**Outward shift of the neighbours and maximum shift of a host atom computed for point defects in crystals that contain arsenic**

Below are calculated values of the outward shift of the neighbours and maximum shift of a host atom for 7 point defects in crystals that contain arsenic, obtained with PBEsol in VASP 6.6.1.

| crystal | crystal structure | defect | mean outward shift of neighbours (Å) | max. shift of a host atom (Å) |
|---|---|---|---|---|
| Ga6Sb3AsP2 | Pm | As-on-P antisite (site 1 of 2), cell of 24 atoms | 0.062 | 0.08 |
| ZrHfAs4 | Pmn2_1 | Zr vacancy, cell of 23 atoms | −0.033 | 0.20 |
| In2AsP | P-4m2 | P-on-As antisite, cell of 32 atoms | −0.064 | 0.06 |
| Al4Sb2AsP | R3m | Al-on-Sb antisite (site 2 of 2), cell of 32 atoms | −0.071 | 0.13 |
| In3SbAs2 | P3m1 | As-on-Sb antisite, cell of 24 atoms | −0.121 | 0.14 |
| Ga2AsN | R3m | N vacancy, cell of 27 atoms | −0.220 | 1.54 |
| In3Sb2As | I-4m2 | In vacancy (next to 4 Sb), cell of 29 atoms | −0.521 | 0.54 |

There is a general tendency for the maximum shift of a host atom to be smaller where the outward shift of the neighbours is larger. The Zr vacancy in ZrHfAs4 and the Al-on-Sb antisite in Al4Sb2AsP run against this tendency. Although the outward shift of the neighbours of the Zr vacancy in ZrHfAs4 is larger, −0.033 Å as against −0.071 Å, its maximum shift of a host atom (0.20 Å) is larger than that of the Al-on-Sb antisite in Al4Sb2AsP (0.13 Å). Taken as a group, the 3 crystals that contain phosphorus average 0.09 Å in maximum shift of a host atom, against 0.60 Å for all other entries. The maximum shift of a host atom is largest for the N vacancy in Ga2AsN (1.54 Å) and smallest for the P-on-As antisite in In2AsP (0.06 Å).